This table gives the mean nearest-neighbour distance and density of 10 crystals that contain sulfur. The figures were calculated, using PET-OMAD-S within UPET. Unlike the other columns, the mean atomic mass is fixed by the formula and was not computed.

```
crystal               mean nearest-neighbour distance (Å)  density (g/cm³)  mean atomic mass (u)
CsAu3S2 (P-3m1)                                      2.55            7.592                131.32
LuS (NiAs type)                                      2.69            8.930                103.52
KAuS (Cmcm)                                          2.60            5.510                 89.38
TaNbTl2S5O (Pmmm)                                    2.48            6.878                 85.89
ZnPbS2 (P-4m2)                                       2.47            5.407                 84.17
Cd5Se2S3 (Cm)                                        2.54            5.207                 81.62
GaCuSeS (I2_12_12_1)                                 2.31            5.122                 61.08
NiS (zinc blende)                                    2.14            4.968                 45.38
Mg8SeS7 (P3m1)                                       2.45            2.250                 31.11
ZnSO4 (F-43m)                                        1.54            2.263                 26.91
```

Of the crystals listed, LuS has the largest mean nearest-neighbour distance (2.69 Å) and ZnSO4 the smallest (1.54 Å). As a general trend, a crystal with a higher mean atomic mass tends to have a larger mean nearest-neighbour distance too. The trend does not hold for CsAu3S2 and LuS. Although the mean atomic mass of CsAu3S2 is higher (131.32 u against 103.52 u), its mean nearest-neighbour distance of 2.55 Å is smaller than the 2.69 Å of LuS.